Band gap and electronic permittivity across crystals that contain sulfur

Listed are 6 crystals that contain sulfur with their band gap and electronic permittivity, as calculated with PBE in Quantum ESPRESSO. The crystal structures were relaxed beforehand with PBEsol.

```json
[
  {"crystal": "Li2NbAgS4 (P-42m)", "band gap (eV)": 2.114, "electronic relative permittivity": 3.70},
  {"crystal": "Y2Se2S (P-6m2)", "band gap (eV)": 0.854, "electronic relative permittivity": 6.29},
  {"crystal": "Sr2TeS (P4/mmm)", "band gap (eV)": 1.824, "electronic relative permittivity": 5.49},
  {"crystal": "Na3PS4 (I-43m)", "band gap (eV)": 2.224, "electronic relative permittivity": 4.29},
  {"crystal": "MgS (rock salt)", "band gap (eV)": 2.820, "electronic relative permittivity": 5.42},
  {"crystal": "Li3NbS4 (P-43m)", "band gap (eV)": 2.830, "electronic relative permittivity": 3.11}
]
```

The band gap and the electronic permittivity largely run against each other: a larger band gap usually comes with a lower electronic permittivity. Against this tendency, MgS has a larger band gap than Li2NbAgS4 (2.820 eV against 2.114 eV) and still a higher electronic permittivity (5.42 against 3.70). Y2Se2S has the highest electronic permittivity in the table, 6.29. The lowest electronic permittivity, 3.11, belongs to Li3NbS4.

Band gaps calculated with PBE are usually smaller than measured ones.